# Table of formation energy and net spin moment per atom for crystals that contain carbon

Each row of the table is one of 13 crystals that contain carbon. The columns give formation energy and net spin moment per atom, calculated with PBE and the program VASP.

| crystal | formation energy (eV/atom) | net moment per atom (μB) |
|---|---|---|
| FeCoC2 (Pmc2_1) | 0.517 | 0.7 |
| NiW2C2 (P4/mbm) | 0.384 | 0.0 |
| Sr3CoC7 (Cmcm) | 0.268 | 0.1 |
| MnRe11C4 (Amm2) | 0.182 | 0.0 |
| Sr2Cr5C4 (C2/m) | 0.175 | 0.0 |
| InCo22C6 (F-43m) | 0.099 | 0.8 |
| NbNiC (Pmma) | 0.020 | 0.0 |
| Ni11Mo6C5 (C2/m) | 0.009 | 0.0 |
| Co4Ni2Mo6C (Fd-3m) | -0.059 | 0.0 |
| NbCr2C3 (P-3m1) | -0.090 | 0.5 |
| Mg8Ni4C (Fd-3m) | -0.142 | 0.0 |
| Mn4MoSiC (Cmc2_1) | -0.215 | 0.3 |
| Ta3NbFe2C (Fd-3m) | -0.311 | 0.5 |

Sorting by the formation energy does not put the net spin moment per atom in any clear order. The two quantities appear unrelated here.